## Density of states near the Fermi level, maximum atomic spin moment and change in volume per atom for a set of manganese-doped crystals

Using PBEsol in the unnamed code, we obtain the density of states near the Fermi level, maximum atomic spin moment and change in volume per atom of 12 manganese-doped crystals. The table below lists the results.

```
crystal     crystal structure                      defect  DOS within 0.4 eV of the Fermi level (states/eV per atom)  max. spin moment of an atom (μB)  change in volume (%)
RuO2                 P4_2/mnm  Mn-doped, cell of 24 atoms                                                      0.657                               2.2                 -1.43
TiAlCu2               Heusler  Mn-doped, cell of 32 atoms                                                      0.425                               3.5                 -0.48
Fe3Ge                P6_3/mmc  Mn-doped, cell of 24 atoms                                                      0.884                               2.1                  0.02
W4Mo                     Fmmm  Mn-doped, cell of 35 atoms                                                      0.564                               1.9                 -0.68
Ba2MgInGe2               Pmm2  Mn-doped, cell of 24 atoms                                                      0.508                               3.4                 -1.57
Ti4As3                  I-43d  Mn-doped, cell of 28 atoms                                                      0.769                               2.9                 -0.52
FeCo2Si               Heusler  Mn-doped, cell of 32 atoms                                                      0.961                               2.8                  0.11
KNi2Se2                I4/mmm  Mn-doped, cell of 25 atoms                                                      1.009                               3.0                  1.20
Ti2NbAl9                 C2/m  Mn-doped, cell of 36 atoms                                                      0.358                               2.1                 -1.11
TiC                 rock salt  Mn-doped, cell of 32 atoms                                                      0.190                               2.0                 -1.04
MoSi2                  I4/mmm  Mn-doped, cell of 27 atoms                                                      0.184                               0.5                 -1.36
Ti2Rh                  I4/mmm  Mn-doped, cell of 27 atoms                                                      0.700                               2.5                 -0.92
```

In most cases, a crystal with a higher density of states near the Fermi level also has a larger change in volume per atom. Compared with Mn-doped TiAlCu2, Mn-doped RuO2 has a higher density of states near the Fermi level, 0.657 states/eV per atom against 0.425 states/eV per atom, but a change in volume per atom that is smaller, -1.43 % against -0.48 %.

Mn-doped Ba2MgInGe2 and Mn-doped TiC form a further exception: Mn-doped Ba2MgInGe2 has the higher density of states near the Fermi level (0.508 states/eV per atom against 0.190 states/eV per atom), yet its change in volume per atom of -1.57 % is smaller than the -1.04 % of Mn-doped TiC. The density of states near the Fermi level ranges from 0.184 states/eV per atom for Mn-doped MoSi2 to 1.009 states/eV per atom for Mn-doped KNi2Se2.